## Calculated lattice parameter a, minimum direct gap and effective hole mass: crystals of space group R32 that contain oxygen

The table below lists the lattice parameter a, minimum direct gap and effective hole mass of 11 crystals of space group R32 that contain oxygen, calculated with PBE in the unnamed code.

```
crystal	a (Å)	minimum direct gap (eV)	hole mass (mₑ)
ScBiO3	5.75	2.320	0.821
LaAl2BiO6	5.41	2.781	1.867
AlBiO3	5.53	1.302	0.956
YAl2BiO6	5.36	2.681	1.292
LaSc2BiO6	5.78	1.891	3.614
LuAlO3	5.30	4.213	1.636
GeSnO3	5.63	0.677	0.528
NaLiTa2O6	5.40	3.065	2.390
ScAl2BiO6	5.29	2.510	1.332
PbGeO3	5.75	1.014	0.811
SrTi2SnO6	5.58	1.385	1.057
```

The lattice parameter a ranges from 5.29 Å for ScAl2BiO6 to 5.78 Å for LaSc2BiO6. If you compare the minimum direct gap and the lattice parameter a column, you will see that a larger minimum direct gap mostly goes with a smaller lattice parameter a. Not every pair fits. Take ScBiO3 (minimum direct gap 2.320 eV, lattice parameter a 5.75 Å) and AlBiO3 (minimum direct gap 1.302 eV, lattice parameter a 5.53 Å): ScBiO3 has the larger minimum direct gap, yet its lattice parameter a is larger. The series ScAl2BiO6 5.29 Å, YAl2BiO6 5.36 Å, LaAl2BiO6 5.41 Å replaces one element by the next one down its group, and each replacement raises the lattice parameter a.